The table summarizes the elastic constant C33 and minimum optical phonon frequency computed for 10 crystals that contain aluminium, using the MACE-MPA-0 method as implemented in MACE.

| crystal | C33 (GPa) | min. optical phonon at Γ (cm⁻¹) |
|---|---|---|
| AlPS4 (I-4) | 43.1 | 94.82 |
| Al3Ge2 (P4/mbm) | 86.0 | 34.00 |
| Al2SbAs (R3m) | 112.9 | 60.50 |
| Al2In2S3O3 (R3) | 113.5 | 36.65 |
| AlGa3SbN3 (P3m1) | 123.2 | 38.93 |
| Hf4AlCdC2 (P-6m2) | 209.6 | 43.70 |
| AlGa2N3 (I-4m2) | 234.1 | 163.94 |
| NbAl5Ni4 (P4/mmm) | 241.8 | 86.35 |
| TiAl2PbO6 (P4/mmm) | 264.5 | −334.28 |
| Al3GaCu4O8 (P-3m1) | 464.6 | 36.72 |

For the crystals considered here, minimum optical phonon frequency and elastic constant C33 vary largely independently of each other. In the table, imaginary phonon frequencies are reported as negative values. Their presence shows that the structure is not stable in the given form.